Crystals of space group Imm2: band gaps

This table lists the band gaps of 6 crystals of space group Imm2, which I calculated with PBE in GPAW 26.7.0 with local orbitals. All structures come from an earlier relaxation with r2SCAN, and I used them as they were. Unlike the other columns, the mean atomic mass needs no calculation beyond the formula.

\begin{tabular}{lrr}
\hline
crystal & mean atomic mass (u) & band gap (eV) \\
\hline
Si7Ge3 & 41.45 & 0.57 \\
Mg4ZnSe2S3 & 41.67 & 2.45 \\
GaB2As3 & 52.68 & 0.60 \\
SiGe3 & 61.49 & 0.21 \\
AlIn2SbAs2 & 88.04 & 0.00 \\
SnPb2Te2Se & 144.55 & 0.29 \\
\hline
\end{tabular}

On the whole, a higher mean atomic mass goes with a smaller band gap in this table. Against this tendency, the band gap of Mg4ZnSe2S3 (2.45 eV) is larger than that of Si7Ge3 (0.57 eV), although Mg4ZnSe2S3 has a higher mean atomic mass (41.67 u against 41.45 u). With mean atomic mass values of 41.45 u and 41.67 u, Si7Ge3 and Mg4ZnSe2S3 are almost alike in this respect. Their band gap values, 0.57 eV and 2.45 eV, are not.